We calculated the formation energy and maximum atomic spin moment of 15 crystals of space group Ama2 with PBE in VASP, and the results are listed below.

```
crystal    formation energy (eV/atom)  max. spin moment of an atom (μB)
Fe2NiSn                        −0.014                               2.5
Zr2Mn3Ge                       −0.357                               1.5
Sc2In9Fe3                       0.006                               2.1
Zr10Cr3Ge                      −0.015                               1.8
Cr3Al4Sn6                       0.135                               2.6
Mn2NiSn                         0.019                               2.8
HfVN2                          −1.300                               0.5
YCo3As3                        −0.437                               0.0
Ba2Mn3Ir                        0.296                               3.7
Ca2MgMn3                        0.323                               3.6
Mn2FeSn                         0.089                               1.9
MnFeNiPd                        0.000                               3.5
LaMn2Rh                        −0.118                               3.3
VCu2Sn                          0.077                               0.6
MgCuO2                         −1.481                               0.6
```

On the whole, crystals with a larger maximum atomic spin moment also have a higher formation energy, though not every pair follows this. LaMn2Rh goes against this: its maximum atomic spin moment is larger than that of VCu2Sn (3.3 μB against 0.6 μB), yet its formation energy is lower (−0.118 eV/atom against 0.077 eV/atom). Of all the crystals in the table, Ba2Mn3Ir has the largest maximum atomic spin moment at 3.7 μB, while YCo3As3 has the smallest maximum atomic spin moment at 0.0 μB. The 7 crystals that contain manganese have a mean maximum atomic spin moment of 2.9 μB. The others average 1.3 μB.